The table below gives the formation energy, volume per atom and density of 8 crystals that contain gold, all calculated with PBE in VASP.

<table>
<tr><th>crystal</th><th>structure</th><th>formation energy (eV/atom)</th><th>volume per atom (Å³)</th><th>density (g/cm³)</th></tr>
<tr><td>LiAuPdO2</td><td>Imm2</td><td>-0.612</td><td>12.97</td><td>8.77</td></tr>
<tr><td>Zn8Ag7Au</td><td>Pm-3m</td><td>-0.065</td><td>16.14</td><td>9.48</td></tr>
<tr><td>Cu2AuBi</td><td>F-43m</td><td>0.268</td><td>18.51</td><td>11.96</td></tr>
<tr><td>KCu2AuO2</td><td>Imm2</td><td>-0.395</td><td>19.69</td><td>5.55</td></tr>
<tr><td>In2Ag5AuO4</td><td>Pm</td><td>-0.204</td><td>20.04</td><td>7.11</td></tr>
<tr><td>AuAsS</td><td>Pnma</td><td>0.035</td><td>23.71</td><td>7.09</td></tr>
<tr><td>AlAuSe2</td><td>P3m1</td><td>-0.336</td><td>27.01</td><td>5.87</td></tr>
<tr><td>Ag4Au2BrCl5</td><td>P3m1</td><td>-0.281</td><td>28.05</td><td>5.34</td></tr>
</table>

Ag4Au2BrCl5 has the largest volume per atom in the table (28.05 Å³). The smallest volume per atom belongs to LiAuPdO2 (12.97 Å³). In most cases, the crystal with the higher density has the smaller volume per atom.

Not every pair follows the tendency. Cu2AuBi has a higher density than LiAuPdO2 (11.96 g/cm³ against 8.77 g/cm³), yet its volume per atom of 18.51 Å³ is larger than the 12.97 Å³ of LiAuPdO2. Cu2AuBi is denser than LiAuPdO2 because its atoms are heavier on average, 133 u against 68 u. This holds although Cu2AuBi has the larger volume per atom, as density is mean atomic mass over volume per atom. Split the table by whether the crystals contain oxygen: the 3 that do average 17.57 Å³ in volume per atom, the others 22.68 Å³.